**Worked example on crystals that contain hafnium: Young's modulus and longitudinal speed of sound**

For this exercise, the Young's modulus and longitudinal speed of sound of 8 crystals that contain hafnium were calculated with SevenNet-0, using SevenNet, and collected in the table below. Only the mean atomic mass was independent of the calculations, being fixed by the formula of each crystal.

| crystal | structure | Young's modulus (GPa) | mean atomic mass (u) | longitudinal speed of sound (km/s) |
|---|---|---|---|---|
| HfTa2CN2 | P3m1 | 226 | 97 | 5.4 |
| ZrHfW2N4 | P-3m1 | 273 | 87 | 6.2 |
| ZrHfN2 | P4/mmm | 264 | 74 | 6.2 |
| Zr2HfNb2N5 | Cm | 241 | 62 | 6.8 |
| BaSrHfNbO6 | Pmmm | 185 | 59 | 6.0 |
| RbKHfCl6 | F-43m | 10 | 57 | 2.2 |
| HfTi2C3 | Immm | 353 | 52 | 7.5 |
| Zr3HfO8 | P2 | 164 | 48 | 6.1 |

On the whole, the Young's modulus was higher where the longitudinal speed of sound was higher. Comparing Zr3HfO8 with HfTa2CN2 gave a counterexample. The longitudinal speed of sound of Zr3HfO8, 6.1 km/s, was higher than that of HfTa2CN2, 5.4 km/s, whereas its Young's modulus, 164 GPa, was lower than the 226 GPa found for HfTa2CN2. Of all entries, HfTi2C3 had the highest longitudinal speed of sound (7.5 km/s) and RbKHfCl6 the lowest longitudinal speed of sound (2.2 km/s).